### Table of gap between filled and empty levels and maximum atomic spin moment for point defects in crystals that contain boron

This table contains calculated gap between filled and empty levels and maximum atomic spin moment for 8 point defects in crystals that contain boron. Method: PBEsol. Code: CP2K.

| crystal | crystal structure | defect | gap between filled and empty levels (eV) | max. spin moment of an atom (μB) |
|---|---|---|---|---|
| NaBF4 | Cmcm | F vacancy (site 2 of 2), cell of 35 atoms | 1.80 | 0.8 |
| LaBN2 | P-1 | C-doped, cell of 24 atoms | 0.53 | 0.6 |
| LaB2ClO4 | P-1 | Co-doped, cell of 32 atoms | 0.50 | 2.8 |
| AgBC4N4 | P-43m | As-doped, cell of 40 atoms | 0.34 | 0.4 |
| BaInBO3F2 | P-62c | In vacancy, cell of 47 atoms | 0.13 | 0.7 |
| TlBS3 | P2_1/c | 25% Si | 0.11 | 0.5 |
| BSbO4 | I-4 | Li interstitial, cell of 25 atoms | 0.05 | 0.4 |
| Ga5BAs6 | P3m1 | Li interstitial, cell of 49 atoms | 0.00 | 0.3 |

The table shows a broad positive relation between gap between filled and empty levels and maximum atomic spin moment: a larger gap between filled and empty levels usually accompanies a larger maximum atomic spin moment. Counter to this, As-doped AgBC4N4 combines a larger gap between filled and empty levels than TlBS3 with 25% Si (0.34 eV against 0.11 eV) with a smaller maximum atomic spin moment (0.4 μB against 0.5 μB). No crystal in the table exceeds the F vacancy in NaBF4 in gap between filled and empty levels (1.80 eV), and none falls below the Li interstitial in Ga5BAs6 (0.00 eV).